## Calculated density of states near the Fermi level and formation energy of crystals that contain hafnium

We start from a table of 13 crystals that contain hafnium. For each one it gives the density of states near the Fermi level and formation energy, as calculated with PBEsol in GPAW 26.7.0.

| crystal | structure | DOS within 0.2 eV of the Fermi level (states/eV per atom) | formation energy (eV/atom) |
|---|---|---|---|
| HfB2 | P6/mmm | 0.10 | −1.0773 |
| Ba2HfTiSe6 | P-3m1 | 0.29 | −1.5658 |
| HfAl2 | cubic Laves | 0.31 | −0.4472 |
| HfTiRuN3 | Imm2 | 0.38 | −1.1058 |
| Hf2CoRu3Si4 | C222 | 0.46 | −0.7433 |
| HfMoN2 | P4/mmm | 0.62 | −1.0778 |
| MgHf4Pt | C2/m | 0.65 | −0.3211 |
| HfTiCuSb3 | Pmm2 | 0.65 | −0.3852 |
| HfTaO4 | P-4m2 | 0.67 | −2.9388 |
| HfCo3C | Pm-3m | 0.87 | −0.2862 |
| Hf5Nb | Pmm2 | 0.89 | 0.0716 |
| HfV | WC type | 1.41 | 0.3889 |
| HfCo4Mo | F-43m | 1.63 | −0.1620 |

As a rule, the density of states near the Fermi level and the formation energy rise together here, although the rule need not hold for every pair. Check HfTaO4 and HfAl2 for yourself. HfTaO4 has the higher density of states near the Fermi level (0.67 states/eV per atom, against 0.31 states/eV per atom for HfAl2), yet its formation energy (−2.9388 eV/atom) is lower than that of HfAl2 (−0.4472 eV/atom). In this set, no crystal has a density of states near the Fermi level above that of HfCo4Mo (1.63 states/eV per atom), and none has one below that of HfB2 (0.10 states/eV per atom). Averaged over the 3 crystals that contain cobalt, the density of states near the Fermi level is 0.99 states/eV per atom, against 0.60 states/eV per atom for the remaining crystals.